### Table of electron affinity, band gap and ionisation energy for single layers

Below are the electron affinity, band gap and ionisation energy of 10 single layers. These were computed, not measured. We used PBE as run in VASP. Before these calculations, the structures were relaxed with PBEsol.

```
crystal     electron affinity (eV)  band gap (eV)  ionisation energy (eV)
GeSnSb4Se8                    4.77           0.33                   5.096
Sb2Se3                        4.82           0.54                   5.358
Zr2SeS3                       5.27           0.72                   5.987
Na2ReI4Br2                    5.08           0.96                   6.032
Sn3Se4S2                      5.12           1.03                   6.158
MnBr2                         4.42           1.40                   5.826
Zn2In2O5                      6.55           1.48                   8.027
InSe                          4.24           1.75                   5.985
InS                           4.41           1.97                   6.382
NaNbCl6                       5.30           2.38                   7.673
```

We saw a tendency in the table. Where the band gap was larger, the ionisation energy was mostly higher too. The tendency failed for InSe and Sn3Se4S2. InSe had a larger band gap (1.75 eV against 1.03 eV). But its ionisation energy of 5.985 eV was lower than the 6.158 eV of Sn3Se4S2. Zn2In2O5 had the highest ionisation energy in the table, 8.027 eV. GeSnSb4Se8 had the lowest, 5.096 eV. The mean ionisation energy was 5.717 eV for the 5 crystals that contain selenium. It was 6.788 eV for all other crystals.